**Calculated mean nearest-neighbour distance and density of crystals that contain cadmium**

For 9 crystals that contain cadmium, the mean nearest-neighbour distance and density were calculated with SevenNet-l3i5+D3(BJ), using SevenNet 0.13.0. The values are collected below. The column for mean atomic mass is taken from the formula alone.

```
crystal            structure  mean nearest-neighbour distance (Å)  mean atomic mass (u)  density (g/cm³)
KCdF3       cubic perovskite                                2.403                 41.70              4.0
MgCdSeS                 P3m1                                2.523                 61.94              4.0
Mg3Zn2CdO6                Cm                                1.995                 34.34              4.5
CdBr2                  P-3m1                                2.800                 90.74              5.2
CdI2                     R3m                                3.003                122.07              5.7
CdSnO2                    Cm                                2.159                 65.78              5.8
BaCd2As2               P-3m1                                2.856                102.40              6.2
HgCdSe2                P-4m2                                2.661                117.74              6.7
CdSnO2                  Pmm2                                2.204                 65.78              6.9
```

The mean nearest-neighbour distance is largest for CdI2 (3.003 Å) and smallest for Mg3Zn2CdO6 (1.995 Å). As a tendency, the crystals with the larger mean nearest-neighbour distances are also those with the higher mean atomic masses, with some exceptions. Compare KCdF3 and CdSnO2 (Cm): the mean nearest-neighbour distance is 2.403 Å for KCdF3 and 2.159 Å for CdSnO2 (Cm), while the mean atomic mass is 41.70 u and 65.78 u. So here the larger mean nearest-neighbour distance goes with the lower mean atomic mass.